The values in this table are calculated degree of spin polarisation near the Fermi level and Fermi velocity for 12 crystals of space group P4/mmm, obtained with LDA as implemented in FLEUR MaX-R8.1. Geometries were taken from a prior relaxation with PBE.

```
crystal  degree of spin polarisation (%)  mean Fermi velocity (×10⁵ m/s)
MnPd                                  47                            4.81
Al2CoPt                                3                            4.47
MnAl                                  38                            4.40
MnPt                                  16                            4.29
HfVN2                                 14                            4.14
MnCdO2                                65                            3.15
MnNi                                  57                            3.14
Mn2CdNi                               56                            3.06
CoNi2Pd                               64                            2.92
FeCo3                                 53                            2.84
ZrCrRu2                               74                            2.14
CdCoO2                                96                            0.97
```

Crystals with a higher degree of spin polarisation near the Fermi level mostly have a lower Fermi velocity. The tendency does not hold for MnCdO2 and FeCo3. Although the degree of spin polarisation near the Fermi level of MnCdO2, 65 %, is higher than that of FeCo3, 53 %, its Fermi velocity of 3.15 ×10⁵ m/s is higher than the 2.84 ×10⁵ m/s of FeCo3. MnPd compared with HfVN2 gives a second exception. Its degree of spin polarisation near the Fermi level is higher (47 % against 14 %), and its Fermi velocity is nevertheless higher (4.81 ×10⁵ m/s against 4.14 ×10⁵ m/s). Splitting the table gives a mean degree of spin polarisation near the Fermi level of 72 % for the 3 crystals that contain cadmium and 41 % for all others.